**Table of films that contain aluminium: electron affinity, band gap and ionisation energy**

Below, the electron affinity, band gap and ionisation energy of 7 films that contain aluminium are shown. These values were obtained from HSE06 calculations in VASP. For the structures, an earlier relaxation with r2SCAN was used.

| crystal | crystal structure | film | electron affinity (eV) | band gap (eV) | ionisation energy (eV) |
|---|---|---|---|---|---|
| Al4SbAsP2(11-20) | R3m | 10.1 Å | 4.31 | 1.06 | 5.38 |
| AlAs(10-10) | wurtzite | 13.9 Å | 3.60 | 2.16 | 5.76 |
| Al4GaAsP4(11-20) | R3m | 7.8 Å | 4.02 | 2.04 | 6.06 |
| AlGa4Sb5(100) | Imm2 | 8.7 Å | 3.73 | 1.28 | 5.00 |
| Al5SbAs2P2(010) | Imm2 | 4.0 Å | 3.32 | 2.07 | 5.39 |
| Al2InSb3(100) | I-4m2 | 6.7 Å | 4.55 | 0.63 | 5.18 |
| NbAlO4(010) | Pbcn | 11.3 Å | 3.65 | 4.26 | 7.91 |

In most cases, a larger band gap goes with a smaller electron affinity. Exceptions may occur. Against this tendency, the electron affinity of NbAlO4(010) (3.65 eV) is larger than that of Al5SbAs2P2(010) (3.32 eV), although NbAlO4(010) has a larger band gap (4.26 eV against 2.07 eV).